Calculations with PBEsol in VASP give the elastic constant C44, effective hole mass, maximum zone-centre phonon frequency without LO shift and elastic constant C12 for the 9 crystals of space group P4/mmm that contain oxygen in the table below.

| crystal | C44 (GPa) | hole mass (mₑ) | max. phonon at Γ, no LO shift (cm⁻¹) | C12 (GPa) |
|---|---|---|---|---|
| RbScHf2O6 | 46 | 1.9 | 696 | 85.7 |
| Ca2TiSnO6 | 81 | 1.1 | 845 | 135.7 |
| YBi2ClO4 | 23 | 0.9 | 533 | 96.5 |
| Lu2ScAlO6 | 83 | 0.8 | 888 | 161.8 |
| LuYAl2O6 | 149 | 0.7 | 839 | 122.4 |
| YScAl2O6 | 129 | 0.7 | 875 | 122.7 |
| SrHf2SnO6 | 71 | 0.5 | 793 | 87.2 |
| NbGaPb2O6 | 88 | 0.5 | 715 | 111.7 |
| ZrPbSeO2 | 20 | 0.2 | 411 | 109.3 |

On the whole, the maximum zone-centre phonon frequency without LO shift is higher where the elastic constant C12 is higher, although this is a tendency and not a strict rule. ZrPbSeO2 and RbScHf2O6 go against the tendency. Although the elastic constant C12 of ZrPbSeO2 is higher (109.3 GPa versus 85.7 GPa), its maximum zone-centre phonon frequency without LO shift is lower than that of RbScHf2O6 (411 cm⁻¹ versus 696 cm⁻¹). Of the crystals in the table, 3 contain aluminium. Their mean elastic constant C12 is 135.6 GPa, while that of the others is 104.3 GPa. The elastic constant C12 is highest for Lu2ScAlO6, at 161.8 GPa, and lowest for RbScHf2O6, at 85.7 GPa.